Single layers: ionisation energy, electron affinity and band gap

This table contains 6 single layers and their ionisation energy, electron affinity and band gap, each calculated with HSE06 in VASP 6.6.1. The geometries used here had been relaxed with PBE.

```
crystal     ionisation energy (eV)  electron affinity (eV)  band gap (eV)
MnBi2Te4                       5.4                     3.9          1.468
ZnHgI4                         7.0                     4.0          2.946
ZnHgBr4                        7.6                     4.4          3.187
ZnHgCl4                        8.4                     4.6          3.798
PbCl2                          8.1                     4.0          4.066
MgZnCd2Cl8                     8.9                     3.3          5.569
```

No consistent relation between the electron affinity and the band gap is apparent here. Of the crystals listed, ZnHgCl4 has the largest electron affinity (4.6 eV) and MgZnCd2Cl8 the smallest electron affinity (3.3 eV).